### Calculated mean nearest-neighbour distance and minimum direct gap of crystals that contain lead

The table lists the mean nearest-neighbour distance and minimum direct gap of 14 crystals that contain lead, which I calculated with r2SCAN in VASP 6.6.1.

```
crystal      structure  mean nearest-neighbour distance (Å)  minimum direct gap (eV)
Sn2Pb3Te4Se        R3m                               3.1713                     0.54
Pb4TeSe3         Pm-3m                               3.1403                     0.52
Pb8Se5S3          Pmmm                               3.0349                     0.59
Pb5Se3S2          R-3m                               3.0314                     0.64
Pb6SeS5           P2/m                               2.9910                     0.65
Cd2PbSe3         P-3m1                               2.8914                     1.15
Ge3PbTe4           R3m                               2.8498                     0.99
ZnSnPbSe3         P3m1                               2.6540                     1.43
Zn2PbS3          P-3m1                               2.6185                     1.37
HfPbSO2         P4/mmm                               2.3216                     1.83
NbPbNO2         P4/mmm                               2.1898                     0.37
PbZrO3             R3m                               2.1125                     3.55
HfPbO3            I4/m                               2.0123                     2.81
CsPbHCO3         P-6m2                               1.8723                     1.53
```

At the top of the range in minimum direct gap is PbZrO3 with 3.55 eV, at the bottom NbPbNO2 with 0.37 eV. The mean nearest-neighbour distance and the minimum direct gap tend to run against each other: a larger mean nearest-neighbour distance mostly comes with a smaller minimum direct gap. One exception is Pb6SeS5: its mean nearest-neighbour distance is larger than that of NbPbNO2 (2.9910 Å against 2.1898 Å), yet its minimum direct gap is larger (0.65 eV against 0.37 eV).